# Crystals of 5 elements, minimum optical phonon frequency and density

This table holds the calculated minimum optical phonon frequency and density of 9 crystals of 5 elements. The calculations were done in SevenNet 0.13.0 at the SevenNet-0 level.

\begin{tabular}{lrr}
\hline
crystal & min. optical phonon at Γ (cm⁻¹) & density (g/cm³) \\
\hline
RbZnCO3F (P-6m2) & -309.0 & 4.0 \\
MgZnGa4N4F4 (F-43m) & 40.9 & 4.8 \\
Ba2NaLaTi4O12 (P4/mmm) & -171.2 & 5.4 \\
RbHgCO3F (P-6m2) & -210.0 & 5.4 \\
Ba3SrZr2Nb2O12 (I4mm) & -76.9 & 6.0 \\
Ti2Al5CoCuIr (Pm) & 54.4 & 6.4 \\
BaZrNbPbO6 (P4mm) & -38.9 & 7.0 \\
Li2Ta3NbAg2O12 (R3) & 63.2 & 7.3 \\
TiTa2Nb2MoN6 (P-6) & 72.4 & 9.4 \\
\hline
\end{tabular}

Crystals with a higher minimum optical phonon frequency mostly have a higher density as well. MgZnGa4N4F4 and Ba3SrZr2Nb2O12 go against this tendency. With a minimum optical phonon frequency of 40.9 cm⁻¹, MgZnGa4N4F4 is above Ba3SrZr2Nb2O12 (−76.9 cm⁻¹), while the density of MgZnGa4N4F4, 4.8 g/cm³, is lower than that of Ba3SrZr2Nb2O12, 6.0 g/cm³. The density is highest for TiTa2Nb2MoN6 (9.4 g/cm³) and lowest for RbZnCO3F (4.0 g/cm³). Some of the phonon frequencies in the table may be negative. These are imaginary frequencies written with a minus sign, and they show that the structure is not stable as given.